**Computed Young's modulus and Poisson's ratio of crystals that contain silicon**

Calculations with PBE in the unnamed plane-wave code supplied the Young's modulus and Poisson's ratio of the 12 crystals that contain silicon shown in the table.

| crystal | Young's modulus (GPa) | Poisson's ratio |
|---|---|---|
| WSiGe (P4/mmm) | 371.77 | 0.181 |
| WSiGe (Pmmn) | 370.56 | 0.180 |
| Ta2SiC (P4/mmm) | 293.74 | 0.269 |
| HfWSiC (Pmmm) | 171.63 | 0.336 |
| YScSi2O7 (C2) | 166.18 | 0.307 |
| ZnSiO3 (R-3) | 156.55 | 0.354 |
| Si4Ge5Pb (I-4m2) | 99.87 | 0.230 |
| Si4GeSn3 (P-43m) | 97.48 | 0.223 |
| Zn2SiSnO6 (R3) | 93.59 | 0.373 |
| Ba3SrSi8 (R32) | 84.04 | 0.240 |
| Si3GeO8 (C2) | 61.34 | −0.096 |
| MgAu2SiS4 (Pmn2_1) | 18.62 | 0.248 |

Of all entries, the highest Young's modulus belongs to WSiGe (P4/mmm) (371.77 GPa) and the lowest Young's modulus to MgAu2SiS4 (18.62 GPa). No consistent trend connects the Poisson's ratio with the Young's modulus in this table. A mean Young's modulus of 304.65 GPa applies to the 3 crystals that contain tungsten, while the rest average 119.05 GPa.